For 11 crystals that contain selenium, the effective electron mass, band gap and effective hole mass come from calculations with LDA in SIESTA. The table collects them. These calculations start from structures relaxed with a different method, r2SCAN+D3(BJ). The formula alone gives the mean atomic mass. No calculation was needed for it.

```
crystal          electron mass (mₑ)  band gap (eV)  hole mass (mₑ)  mean atomic mass (u)
Mo4Te6SeS (Pm)                0.822          0.320           1.448                105.04
ZrHf3Se8 (P-1)                0.441          0.359           0.277                104.87
In2SeS (R3m)                  0.088          0.413           0.149                 85.17
Hf3Se5S (P31m)                0.461          0.529           0.307                106.93
Ga3InSe4 (Cm)                 0.090          0.554           0.173                 79.98
MoTeSe (R3m)                  0.604          0.680           1.104                100.84
CuSbP2Se6 (C2)                0.201          0.792           0.599                 72.11
Sb4Se3S3 (Pm)                 0.390          0.853           0.980                 82.01
Ga2TeSe (Cm)                  0.174          0.973           0.367                 86.50
W4Se7S (R3m)                  0.543          1.000           0.835                110.02
AgBiP2Se6 (R-3)               0.206          1.255           1.238                 85.26
```

- As a tendency, the effective electron mass is larger in crystals whose mean atomic mass is higher.
- An exception to the trend: In2SeS has a higher mean atomic mass than CuSbP2Se6 (85.17 u against 72.11 u), but a smaller effective electron mass (0.088 mₑ against 0.201 mₑ).
- With almost equal mean atomic masses (105.04 u and 104.87 u), Mo4Te6SeS and ZrHf3Se8 still differ clearly in effective electron mass: 0.822 mₑ against 0.441 mₑ.
- The 3 crystals that contain tellurium have a mean effective electron mass of 0.533 mₑ. The others have a mean of 0.302 mₑ.
- The effective electron mass ranges from 0.088 mₑ for In2SeS to 0.822 mₑ for Mo4Te6SeS.

Whether every crystal in this list can be made is not shown by these calculations. Some are known only on paper.